### A table of maximum shift of a host atom, defect formation energy, maximum gap near the Fermi level and outward shift of the neighbours for point defects in crystals that contain indium

In this example we computed the maximum shift of a host atom, defect formation energy, maximum gap near the Fermi level and outward shift of the neighbours of 10 point defects in crystals that contain indium. Every calculation used r2SCAN and was run in VASP 6.6.1.

| crystal | crystal structure | defect | max. shift of a host atom (Å) | defect formation energy (eV) | max. gap near the Fermi level (eV) | mean outward shift of neighbours (Å) |
|---|---|---|---|---|---|---|
| Al5InAs5P | Cm | As vacancy (site 5 of 5), cell of 35 atoms | 0.9 | 3.8 | 0.5 | −0.2 |
| ScInN2 | Pmc2_1 | Sc vacancy, cell of 31 atoms | 0.6 | 10.2 | 0.7 | 0.4 |
| GaInCu2O4 | P-3m1 | O vacancy (next to 1 Cu and 3 Ga), cell of 31 atoms | 0.4 | 4.9 | 1.0 | −0.1 |
| ScGa2InO6 | R3 | Ga vacancy (site 1 of 2), cell of 39 atoms | 0.3 | 9.4 | 2.8 | 0.2 |
| YV2InO8 | I-4 | V vacancy (site 1 of 2), cell of 23 atoms | 0.3 | 15.5 | 1.6 | 0.2 |
| AlIn5N6 | P3m1 | Al-on-In antisite (site 4 of 5), cell of 36 atoms | 0.2 | −2.9 | 0.3 | −0.2 |
| Al2In4SbAs5 | Cm | In-on-Al antisite (next to 4 As), cell of 36 atoms | 0.2 | 0.4 | 0.6 | 0.1 |
| Sc2AlIn3N6 | Pm | N vacancy (next to 1 Al, 3 In and 2 Sc), cell of 23 atoms | 0.2 | 3.1 | 1.1 | 0.0 |
| In6As5P | Cm | P-on-As antisite (site 1 of 5), cell of 24 atoms | 0.1 | 0.1 | 0.3 | −0.1 |
| ScInO3 | R3m | O vacancy (site 1 of 3), cell of 34 atoms | 0.0 | 6.7 | 1.9 | 0.0 |

The defect formation energy and the maximum gap near the Fermi level tended to move together. Crystals whose defect formation energy was higher mostly had a maximum gap near the Fermi level that was larger. The trend breaks for the Sc vacancy in ScInN2 and the N vacancy in Sc2AlIn3N6. Although the defect formation energy of the Sc vacancy in ScInN2 is higher (10.2 eV, compared with 3.1 eV for the N vacancy in Sc2AlIn3N6), the maximum gap near the Fermi level of the Sc vacancy in ScInN2 is smaller (0.7 eV, compared with 1.1 eV). A second case that broke the pattern involved the V vacancy in YV2InO8 and the Ga vacancy in ScGa2InO6. For the V vacancy in YV2InO8 we obtained a defect formation energy of 15.5 eV and a maximum gap near the Fermi level of 1.6 eV, and for the Ga vacancy in ScGa2InO6 a defect formation energy of 9.4 eV and a maximum gap near the Fermi level of 2.8 eV. So the V vacancy in YV2InO8 had the higher defect formation energy, but its maximum gap near the Fermi level was smaller. Among the crystals, 4 contain oxygen. Their mean maximum gap near the Fermi level was 1.8 eV, while the others had a mean maximum gap near the Fermi level of 0.6 eV.